Table of net spin moment per atom and band gap for crystals that contain oxygen

For 12 crystals that contain oxygen, we calculated the net spin moment per atom and band gap with PBE+U, using VASP 6.6.1. The results are collected in the table below. We used structures that had previously been relaxed with PBE. The mean atomic mass needs no calculation beyond the formula of each crystal.

```json
[
  {"crystal": "GaCuO2", "structure": "P3m1", "mean atomic mass (u)": 41, "net moment per atom (μB)": 0.034, "band gap (eV)": 0.00},
  {"crystal": "MoGeO4", "structure": "Cmmm", "mean atomic mass (u)": 39, "net moment per atom (μB)": 0.194, "band gap (eV)": 0.00},
  {"crystal": "ScMnO3", "structure": "R-3c", "mean atomic mass (u)": 30, "net moment per atom (μB)": 0.800, "band gap (eV)": 0.00},
  {"crystal": "TaNb2VO8", "structure": "P2/m", "mean atomic mass (u)": 45, "net moment per atom (μB)": 0.210, "band gap (eV)": 0.00},
  {"crystal": "MoSnO4", "structure": "Cmmm", "mean atomic mass (u)": 46, "net moment per atom (μB)": 0.333, "band gap (eV)": 0.33},
  {"crystal": "ZrHf2VO8", "structure": "Pmm2", "mean atomic mass (u)": 52, "net moment per atom (μB)": 0.083, "band gap (eV)": 0.42},
  {"crystal": "FeAgO2", "structure": "Cmcm", "mean atomic mass (u)": 49, "net moment per atom (μB)": 0.000, "band gap (eV)": 1.23},
  {"crystal": "VCr2AlO6", "structure": "R3", "mean atomic mass (u)": 28, "net moment per atom (μB)": 0.800, "band gap (eV)": 2.03},
  {"crystal": "ScFeBi2O6", "structure": "R3", "mean atomic mass (u)": 61, "net moment per atom (μB)": 0.500, "band gap (eV)": 2.14},
  {"crystal": "Rb3KNiHgO4", "structure": "Amm2", "mean atomic mass (u)": 62, "net moment per atom (μB)": 0.200, "band gap (eV)": 2.24},
  {"crystal": "GdVO4", "structure": "I4_1/amd", "mean atomic mass (u)": 45, "net moment per atom (μB)": 1.165, "band gap (eV)": 3.13},
  {"crystal": "YCrO3", "structure": "R-3c", "mean atomic mass (u)": 38, "net moment per atom (μB)": 0.000, "band gap (eV)": 3.23}
]
```

Comparing the mean atomic mass with the net spin moment per atom, no clear trend emerges across these crystals.